Summary of longitudinal speed of sound, minimum optical phonon frequency, transverse speed of sound and bulk modulus across crystals of space group Pm that contain oxygen

I've put the longitudinal speed of sound, minimum optical phonon frequency, transverse speed of sound and bulk modulus of 8 crystals of space group Pm that contain oxygen into the table below. The figures come from MACE-MPA-0 calculations run in MACE.

| crystal | longitudinal speed of sound (km/s) | min. optical phonon at Γ (cm⁻¹) | transverse speed of sound (km/s) | bulk modulus (GPa) |
|---|---|---|---|---|
| MgZn2HgO4 | 4.71 | 36.68 | 2.2 | 102 |
| WGeO5 | 5.50 | 77.88 | 3.2 | 110 |
| WPbO5 | 4.37 | 36.62 | 2.5 | 84 |
| TaNbV2O10 | 6.17 | 53.84 | 3.2 | 113 |
| MgSc2Al2CdO8 | 7.42 | 80.92 | 3.6 | 157 |
| MgZn2CuO4 | 5.88 | 84.84 | 2.6 | 122 |
| HfSi2SnO8 | 7.69 | 109.11 | 4.3 | 223 |
| LuYAl2O6 | 6.84 | 77.79 | 3.6 | 171 |

If you compare two crystals, the one with the higher longitudinal speed of sound usually has the higher bulk modulus as well. TaNbV2O10 has a higher longitudinal speed of sound than MgZn2CuO4 (6.17 km/s against 5.88 km/s), but its bulk modulus, 113 GPa, is lower than that of MgZn2CuO4, 122 GPa.